Effective electron mass and band gap of crystals that contain chlorine

The table lists 9 crystals that contain chlorine together with their effective electron mass and band gap, as calculated with revTPSS in VASP. All geometries come from an earlier relaxation with r2SCAN. Unlike the other columns, the mean atomic mass comes straight from the formula rather than from the calculations.

```
crystal	electron mass (mₑ)	mean atomic mass (u)	band gap (eV)
Ca2Br3Cl (Pm)	0.764	59	4.873
KLiSn4Cl10 (I422)	0.576	55	2.946
InCl3 (R-3c)	0.442	55	2.350
RbAuCl3 (C2/m)	0.333	78	0.831
In4BrCl3 (Cm)	0.273	81	1.134
In4Br3Cl (Cm)	0.241	92	1.071
Rb2Au2I3Cl3 (P1)	0.149	105	0.388
CsSnI2Cl (P4/mmm)	0.091	108	0.444
CsSnICl2 (P4/mmm)	0.091	90	0.479
```

The band gap is largest for Ca2Br3Cl and smallest for Rb2Au2I3Cl3, with values of 4.873 eV and 0.388 eV. On the whole, the effective electron mass follows the band gap upward, although some crystals may not fit the trend. A case that breaks the pattern is CsSnICl2 next to Rb2Au2I3Cl3. Its band gap is larger, 0.479 eV compared with 0.388 eV, and still its effective electron mass is smaller, 0.091 mₑ compared with 0.149 mₑ. The 3 crystals that contain iodine have a mean band gap of 0.437 eV, compared with 2.201 eV for the rest.